## Worked example: lattice parameter a and elastic constant C11 for crystals of space group P6_3/mmc that contain tin

Each row of the table is one of 8 crystals of space group P6_3/mmc that contain tin. The columns give lattice parameter a and elastic constant C11, calculated with MACE-MPA-0 and the program MACE.

```
crystal    a (Å)  C11 (GPa)
SrSnPb    4.7916       42.9
SrInSn    4.8299       74.0
ZrNi2Sn   4.2826      278.2
Li9Sn4    4.7142       54.5
In2CuSn3  4.4361       57.3
MgCu2Sn   4.4747      102.3
LiSnPb    5.3606       43.9
CoCuSn    4.2954      185.0
```

The elastic constant C11 ranges from 42.9 GPa for SrSnPb to 278.2 GPa for ZrNi2Sn. So ZrNi2Sn has the highest value, and SrSnPb has the lowest. The elastic constant C11 and the lattice parameter a are roughly opposed here. A higher elastic constant C11 generally comes with a smaller lattice parameter a. SrInSn and Li9Sn4 run against this tendency. Although SrInSn has the higher elastic constant C11 (74.0 GPa, compared with 54.5 GPa for Li9Sn4), its lattice parameter a of 4.8299 Å is larger than the 4.7142 Å of Li9Sn4.